Summary of formation energy and mean nearest-neighbour distance for crystals that contain titanium

The table lists the formation energy and mean nearest-neighbour distance of 7 crystals that contain titanium, calculated with MACE-MPA-0 in MACE 0.3.16.

| crystal | structure | formation energy (eV/atom) | mean nearest-neighbour distance (Å) |
|---|---|---|---|
| TiO2 | I4_1/amd | -3.21 | 1.958 |
| TiTeO | P3m1 | -1.77 | 2.276 |
| TiMoN2 | Cc | -0.94 | 2.137 |
| Ti5Si3 | P6_3/mcm | -0.78 | 2.566 |
| Ti2Co3Si3Ge | Amm2 | -0.48 | 2.393 |
| Ti2ZnPd | P4/mmm | -0.34 | 2.734 |
| Ti3Al2Cu | P2/m | -0.28 | 2.735 |

For Ti3Al2Cu, a mean nearest-neighbour distance of 2.735 Å is obtained, the largest in the table. The smallest, 1.958 Å, is obtained for TiO2. Crystals with a larger mean nearest-neighbour distance tend to have a higher formation energy as well, though not without exceptions. The tendency does not hold for TiTeO compared with TiMoN2. With mean nearest-neighbour distance values of 2.276 Å and 2.137 Å, their formation energies are -1.77 eV/atom and -0.94 eV/atom, so the formation energy of TiTeO is lower.